The table lists the Poisson's ratio, transverse speed of sound, elastic constant C11 and lattice parameter a of 9 crystals of the ReO3 type, all calculated with PBEsol in VASP.

```
crystal  Poisson's ratio  transverse speed of sound (km/s)  C11 (GPa)  a (Å)
Au3N               0.408                              1.34        209  4.240
WSe3               0.333                              2.30        189  4.889
ScF3               0.309                              4.05        255  4.026
OsO3               0.288                              4.05        620  3.746
ReO3               0.285                              4.22        659  3.768
MoO3               0.279                              5.15        576  3.789
WO3                0.275                              4.33        649  3.808
TcO3               0.274                              5.11        574  3.720
AlF3               0.248                              5.19        314  3.608
```

Crystals with a larger lattice parameter a mostly have a higher Poisson's ratio as well. The tendency does not hold for WO3 and OsO3. The lattice parameter a of WO3 is larger (3.808 Å against 3.746 Å), but its Poisson's ratio is lower (0.275 against 0.288).